The table lists the density of states near the Fermi level and maximum atomic spin moment of 8 point defects in crystals that contain iron, calculated with PBEsol in GPAW. Structural relaxation was done separately, with r2SCAN.

```
crystal	crystal structure	defect	DOS within 0.4 eV of the Fermi level (states/eV per atom)	max. spin moment of an atom (μB)
Fe2B	I4/mcm	Al-doped, cell of 24 atoms	0.848	2.0
Fe5SiB2	I4/mcm	Al-doped, cell of 32 atoms	0.898	2.1
Fe3Ge	Cu3Au type	Ga-doped, cell of 32 atoms	0.925	2.2
Fe11Si5	Pm-3m	20% Sb	0.934	2.7
FeCo	CsCl type	Si-doped, cell of 32 atoms	0.950	2.7
AlFe3	Fm-3m	Hg-doped, cell of 32 atoms	0.995	2.4
FeCo2Ge	Heusler	Ga-doped, cell of 32 atoms	1.120	2.7
Fe	fcc	3.7% Co	1.502	2.5
```

In most cases, the crystal with the larger maximum atomic spin moment also has the higher density of states near the Fermi level. An exception: the maximum atomic spin moment of Fe11Si5 with 20% Sb is larger than that of Hg-doped AlFe3 (2.7 μB against 2.4 μB), but its density of states near the Fermi level is lower (0.934 states/eV per atom against 0.995 states/eV per atom). The highest density of states near the Fermi level belongs to Fe with 3.7% Co, at 1.502 states/eV per atom. The lowest belongs to Al-doped Fe2B, at 0.848 states/eV per atom.